# Point defects in crystals that contain oxygen: defect formation energy and gap between filled and empty levels

This screening covers 9 point defects in crystals that contain oxygen. For each crystal, the defect formation energy and gap between filled and empty levels were computed at the PBE level using VASP.

| crystal | crystal structure | defect | defect formation energy (eV) | gap between filled and empty levels (eV) |
|---|---|---|---|---|
| YNbO4 | P2_1 | Y interstitial, cell of 25 atoms | 2.502 | 0.0 |
| SrO | rock salt | Sr vacancy, cell of 31 atoms | 1.727 | 0.0 |
| Al2O3 | C2/m | Al vacancy (6-fold site), cell of 29 atoms | 12.168 | 0.0 |
| ZnCdSn2O6 | R3 | Sn vacancy (site 2 of 2), cell of 39 atoms | 9.466 | 0.0 |
| MgZn4CdO6 | Cm | Cd-on-Zn antisite (site 2 of 4), cell of 36 atoms | 1.026 | 0.7 |
| ZnGa2O4 | spinel | O interstitial, cell of 29 atoms | 2.445 | 1.3 |
| MgZnO2 | Cm | O vacancy (next to 3 Mg and 1 Zn), −2% biaxial strain in the (10-10) plane, cell of 31 atoms | 5.208 | 1.9 |
| Mg3ZnO4 | R-3m | Mg-on-Zn antisite, cell of 32 atoms | −2.909 | 3.3 |
| Li4TiO4 | Cmcm | O interstitial, cell of 37 atoms | 0.988 | 3.8 |

In this table, the gap between filled and empty levels mostly falls as the defect formation energy rises. A few crystals may depart from this. The O vacancy in MgZnO2 and the Sr vacancy in SrO run against this trend. The O vacancy in MgZnO2 has the higher defect formation energy (5.208 eV against 1.727 eV). Yet its gap between filled and empty levels is larger, at 1.9 eV against 0.0 eV. Defect energies are given for neutral defects. The reference for exchanged atoms is the pure elements.